# Crystals that contain titanium: maximum atomic spin moment, density of states near the Fermi level and maximum atomic orbital moment

For 11 crystals that contain titanium, maximum atomic spin moment, density of states near the Fermi level and maximum atomic orbital moment were calculated with PBEsol+SOC using VASP. The results are listed below. Geometries come from an earlier relaxation with r2SCAN. The mean atomic mass needs no calculation. It is fixed by the formula.

| crystal | max. spin moment of an atom (μB) | mean atomic mass (u) | DOS within 0.2 eV of the Fermi level (states/eV per atom) | max. orbital moment of an atom (μB) |
|---|---|---|---|---|
| Ba2TiRuO6 (P4/mmm) | 0.501 | 51.96 | 0.379 | 0.011 |
| HfTiBr6 (Fm-3m) | 1.435 | 88.22 | 0.610 | 0.082 |
| TiTaCN (P-6m2) | 0.382 | 63.71 | 0.673 | 0.006 |
| HfTiF6 (Fm-3m) | 1.565 | 42.54 | 0.731 | 0.083 |
| Ti3Cu4 (I4/mmm) | 0.300 | 56.83 | 0.518 | 0.003 |
| HfTiCl6 (Fm-3m) | 1.411 | 54.88 | 0.592 | 0.073 |
| TiVO4 (I-4m2) | 0.933 | 27.13 | 0.531 | 0.049 |
| TiAl5 (R32) | 0.243 | 30.46 | 0.694 | 0.004 |
| TiCu3 (Cu3Au type) | 0.591 | 59.63 | 1.446 | 0.005 |
| Ti3Al2Ni2Cu3 (Amm2) | 0.390 | 50.56 | 0.943 | 0.004 |
| TiCrSiC3 (P3m1) | 1.717 | 27.33 | 0.397 | 0.014 |

The table shows a tendency for maximum atomic spin moment to be larger where maximum atomic orbital moment is larger. HfTiBr6 and TiCrSiC3 run against this tendency. HfTiBr6 has the larger maximum atomic orbital moment, 0.082 μB against 0.014 μB, yet its maximum atomic spin moment is smaller: 1.435 μB against 1.717 μB. Down the group, maximum atomic spin moment does not change in one direction: HfTiF6 1.565 μB, HfTiCl6 1.411 μB, HfTiBr6 1.435 μB.